Computed lattice parameter a, minimum optical phonon frequency and minimum direct gap for crystals of space group R3c

The table gives the lattice parameter a, minimum optical phonon frequency and minimum direct gap of 6 crystals of space group R3c, all of which I computed at the r2SCAN+D3(BJ)-ATM level using the unnamed plane-wave code.

```
crystal,a (Å),min. optical phonon at Γ (cm⁻¹),minimum direct gap (eV)
ZnSnO3,5.262,111.93,2.0
LiTaS3,6.241,55.22,1.2
ScInO3,5.403,146.55,3.5
ScAlO3,5.060,243.40,5.4
LiTaO3,5.121,146.13,4.4
LiNbS3,6.257,82.92,1.2
```

The lattice parameter a ranges from 5.060 Å for ScAlO3 to 6.257 Å for LiNbS3. A larger minimum direct gap mostly goes along with a smaller lattice parameter a in this set. Compare ScInO3 and ZnSnO3. The minimum direct gap of ScInO3 is larger (3.5 eV against 2.0 eV), but its lattice parameter a is larger (5.403 Å against 5.262 Å), contrary to the tendency. I find a mean lattice parameter a of 5.873 Å for the 3 crystals that contain lithium, and of 5.242 Å for all others.